## A table of minimum direct gap and electron affinity for films with (10-10) faces

Each row is one of 11 films with (10-10) faces, and the columns give its minimum direct gap and electron affinity as calculated with HSE06@PBE using GPAW 26.7.0. All structures had first been relaxed with a separate method, LDA.

```
crystal         crystal structure                     film  minimum direct gap (eV)  electron affinity (eV)
CdO(10-10)                      –  12 Å, Cd at the surface                     1.05                     5.6
GaAs(10-10)              wurtzite                   10.3 Å                     1.74                     3.5
ZnS(10-10)                 P6_3mc                    4.3 Å                     1.87                     3.7
CdTe(10-10)              wurtzite                   11.8 Å                     2.02                     3.6
AlInS3(10-10)            P6_3/mmc                    6.8 Å                     2.06                     4.5
Al4As3P(10-10)                  –   14 Å, P at the surface                     2.46                     3.6
InP(10-10)               wurtzite                    3.6 Å                     2.53                     3.1
GaInO3(10-10)            P6_3/mmc                   11.4 Å                     2.86                     4.4
SiC(10-10)                 P6_3mc          8.0 Å, H-capped                     3.78                     1.9
AlN(10-10)               wurtzite                    8.0 Å                     3.94                     2.7
Cs2ZrF6(10-10)              P-3m1                    5.4 Å                     8.37                     0.6
```

There is a clear tendency in the table. Crystals whose electron affinity is larger usually have a minimum direct gap that is smaller. An exception is GaInO3(10-10): its electron affinity is larger than that of GaAs(10-10) (4.4 eV against 3.5 eV), yet its minimum direct gap is larger (2.86 eV against 1.74 eV). The electron affinity ranges from 0.6 eV for Cs2ZrF6(10-10) up to 5.6 eV for CdO(10-10).